# Maximum gap near the Fermi level, maximum shift of a host atom and defect formation energy of nitrogen vacancies

For 12 nitrogen vacancies, the maximum gap near the Fermi level, maximum shift of a host atom and defect formation energy were calculated with PBE using VASP 6.6.1, and the results are given below.

\begin{tabular}{lrrrrr}
\hline
crystal & crystal structure & defect & max. gap near the Fermi level (eV) & max. shift of a host atom (Å) & defect formation energy (eV) \\
\hline
ScAl2InN4 & P3m1 & N vacancy (next to 3 Al and 1 Sc), cell of 31 atoms & 1.0 & 0.11 & 4.3 \\
Al3Ga2InN6 & Cm & N vacancy (site 3 of 6), cell of 23 atoms & 1.7 & 0.16 & 4.0 \\
AlBN2 & P-4m2 & N vacancy, cell of 31 atoms & 1.8 & 0.27 & 3.9 \\
Al2GaN3 & P3m1 & N vacancy (site 1 of 6), cell of 47 atoms & 1.9 & 0.09 & 3.6 \\
YSc2N3 & P2/m & N vacancy (site 2 of 4), cell of 23 atoms & 0.3 & 0.12 & 3.1 \\
Sc2GaN3 & Immm & N vacancy (site 2 of 2), cell of 29 atoms & 0.3 & 0.08 & 2.7 \\
ScInN2 & R-3m & N vacancy, cell of 27 atoms & 1.5 & 0.13 & 2.6 \\
Si2Ge3SnN8 & Pm & N vacancy (site 8 of 8), cell of 27 atoms & 0.8 & 0.17 & 2.4 \\
GdInN2 & R-3m & N vacancy, cell of 27 atoms & 0.8 & 0.07 & 2.3 \\
AlIn7N8 & P-42m & N vacancy (next to 1 Al), cell of 31 atoms & 0.8 & 0.37 & 1.6 \\
MgSnN2 & P3m1 & N vacancy (next to 1 Mg and 3 Sn), −2\% biaxial strain in the (0001) plane, cell of 35 atoms & 0.2 & 0.13 & 1.5 \\
GaIn5N6 & P3m1 & N vacancy (site 2 of 6), cell of 35 atoms & 0.3 & 0.10 & 1.3 \\
\hline
\end{tabular}

Where the defect formation energy is higher, the maximum gap near the Fermi level is mostly larger too. The N vacancy in ScAl2InN4 departs from this pattern relative to the N vacancy in Al2GaN3. Its defect formation energy is higher, 4.3 eV against 3.6 eV, while its maximum gap near the Fermi level is smaller, 1.0 eV against 1.9 eV.

The same holds for the N vacancy in YSc2N3 and the N vacancy in Si2Ge3SnN8: although the defect formation energy of the N vacancy in YSc2N3 is higher, at 3.1 eV against 2.4 eV for the N vacancy in Si2Ge3SnN8, the maximum gap near the Fermi level of the N vacancy in YSc2N3 is smaller, at 0.3 eV against 0.8 eV. The N vacancy in ScAl2InN4 has the highest defect formation energy, 4.3 eV, while the N vacancy in GaIn5N6 has the lowest, 1.3 eV. The 5 crystals that contain aluminium have a mean defect formation energy of 3.5 eV, the others one of 2.3 eV. The defects are in the neutral charge state, and their energies are given for exchange of atoms with the pure elements.